## Distance to the site's neighbours and change in volume per atom of oxygen-doped crystals

In this example we look at 12 oxygen-doped crystals. For each of them the table gives the distance to the site's neighbours and change in volume per atom, all calculated with PET-MAD-S 1.6 using UPET 0.3.1.

| crystal | crystal structure | defect | mean distance to neighbours (Å) | change in volume (%) |
|---|---|---|---|---|
| GaCuSe2 | I-42d | O-doped, cell of 40 atoms | 2.293 | −2.0 |
| WN | wurtzite | O-doped, cell of 36 atoms | 2.093 | −0.6 |
| CaPdBN | P4/nmm | O-doped, cell of 32 atoms | 1.374 | −0.2 |
| TaWC | P3m1 | O-doped, cell of 27 atoms | 2.218 | −0.1 |
| TiTaWN3 | P3m1 | O-doped, cell of 24 atoms | 2.230 | 0.0 |
| Ti2MoCN2 | P-6m2 | O-doped, cell of 24 atoms | 2.209 | 0.0 |
| Zr3CN2 | P-3m1 | O-doped, cell of 24 atoms | 2.381 | 0.1 |
| TaVC2 | P4/mmm | O-doped, cell of 32 atoms | 2.292 | 0.2 |
| MoN | P6_3/mmc | O-doped, cell of 32 atoms | 2.258 | 0.5 |
| WMo3N4 | P-3m1 | O-doped, cell of 32 atoms | 2.267 | 0.5 |
| Mo3B | Cmcm | O-doped, cell of 24 atoms | 2.496 | 1.2 |
| NbMoB4 | Pmmm | O-doped, cell of 24 atoms | 1.992 | 1.8 |

Reading down the column, we find that the change in volume per atom is largest for O-doped NbMoB4, at 1.8 %, and smallest for O-doped GaCuSe2, at −2.0 %. If we compare the distance to the site's neighbours with the change in volume per atom, no clear pattern appears in these data. Among the crystals listed, 5 contain molybdenum. Their change in volume per atom averages 0.8 %, compared with −0.4 % for the others. A similar distance to the site's neighbours does not guarantee a similar change in volume per atom, as O-doped GaCuSe2 and O-doped WMo3N4 show. With 2.293 Å and 2.267 Å, their distance to the site's neighbours hardly differs, but the change in volume per atom is −2.0 % and 0.5 % respectively.